### Calculated surface energy and mean nearest-neighbour distance of films with (11-20) faces

Calculated with EAM in LAMMPS, the surface energy and mean nearest-neighbour distance of 18 films with (11-20) faces are collected in the table below.

```
crystal         crystal structure    film  surface energy (J/m²)  mean nearest-neighbour distance (Å)
MgZr(11-20)                  R-3m   9.1 Å                   1.42                                2.994
Al(11-20)                     hcp  21.5 Å                   0.98                                2.804
Ag3Au(11-20)                 R-3m   7.4 Å                   1.10                                2.782
TiAl(11-20)               WC type   8.6 Å                   1.26                                2.770
AlAg(11-20)                  R-3m   4.4 Å                   1.18                                2.756
AuPd(11-20)                  R-3m   9.9 Å                   1.43                                2.712
TiAl4(11-20)                 R-3m   5.9 Å                   0.99                                2.691
AgPt(11-20)               WC type   7.0 Å                   1.83                                2.637
Al2NiAg(11-20)                R3m   8.6 Å                   1.17                                2.616
AlCu(11-20)               WC type   7.0 Å                   1.45                                2.608
CoPd(11-20)                  R-3m   8.0 Å                   1.90                                2.550
CoCu2Ag(11-20)              P-6m2   6.5 Å                   1.44                                2.511
FeNiPt(11-20)                P3m1   5.3 Å                   2.46                                2.491
CoNiPd(11-20)                P3m1   6.5 Å                   1.87                                2.490
AlNi(11-20)                  R-3m   4.1 Å                   1.81                                2.487
FeCo(11-20)                  R-3m   7.5 Å                   2.01                                2.463
FeNi(11-20)                  R-3m   3.7 Å                   1.87                                2.435
Al3Ni2(11-20)               P-3m1   6.0 Å                   1.60                                2.420
```

At 2.994 Å, the mean nearest-neighbour distance of MgZr(11-20) is the largest in the set. That of Al3Ni2(11-20), 2.420 Å, is the smallest. Taken over the whole table, a lower surface energy is mostly found together with a larger mean nearest-neighbour distance. With a mean nearest-neighbour distance of 2.994 Å, MgZr(11-20) exceeds TiAl4(11-20) (2.691 Å) in this respect, yet the surface energy of MgZr(11-20), 1.42 J/m², is higher than that of TiAl4(11-20), 0.99 J/m². Also at odds with the tendency are CoPd(11-20) and Al3Ni2(11-20). With 2.550 Å against 2.420 Å, CoPd(11-20) has the larger mean nearest-neighbour distance, while its surface energy is higher (1.90 J/m² compared with 1.60 J/m² for Al3Ni2(11-20)). With a mean nearest-neighbour distance of 2.637 Å for AgPt(11-20) and 2.616 Å for Al2NiAg(11-20), the two are almost alike in this respect, while their surface energies of 1.83 J/m² and 1.17 J/m² differ clearly.